Calculated maximum atomic spin moment and longitudinal speed of sound of crystals that contain oxygen

The values in the table are not measured but calculated: maximum atomic spin moment and longitudinal speed of sound for 7 crystals that contain oxygen, obtained with r2SCAN in VASP.

```
crystal	max. spin moment of an atom (μB)	longitudinal speed of sound (km/s)
Ba2MnTeO6 (Fm-3m)	4.50	5.81
Sr2FeRuO6 (Fm-3m)	4.04	7.12
FeO (I4/mmm)	3.65	6.83
MnO2 (Fd-3m)	2.92	6.99
Ba2CoWO6 (Fm-3m)	2.69	5.13
NiO (rock salt)	1.69	7.18
SrNi2O6 (P-31m)	0.24	6.02
```

In this table, the longitudinal speed of sound and the maximum atomic spin moment show no clear relation. The highest longitudinal speed of sound in the table is that of NiO, at 7.18 km/s. At the other end stands Ba2CoWO6, with 5.13 km/s.